Density and Drude plasma energy of crystals that contain cadmium

The table lists the calculated density and Drude plasma energy of 10 crystals that contain cadmium, obtained with PBEsol in VASP.

```
crystal	density (g/cm³)	Drude plasma energy (eV)
TlCd (P4/mmm)	10.452	9.3
BaCdPt (P-6m2)	8.850	3.7
Cd3PdN (Pm-3m)	8.654	4.6
BeCd5 (R32)	8.358	6.9
BeCd2 (C2/c)	7.703	7.2
TiCd (P4/nmm)	7.317	4.3
CdCuP (P6_3/mmc)	6.904	4.8
SrCd4 (I4/mmm)	6.889	6.4
InCdGe (half-Heusler)	6.786	7.3
Mg2Cd (antifluorite)	3.619	7.2
```

No consistent connection between Drude plasma energy and density appears in the table. The Drude plasma energy of InCdGe (7.3 eV) is close to that of Mg2Cd (7.2 eV), while the density is 6.786 g/cm³ and 3.619 g/cm³ respectively. TlCd has the highest Drude plasma energy in the table, at 9.3 eV, and BaCdPt the lowest, at 3.7 eV.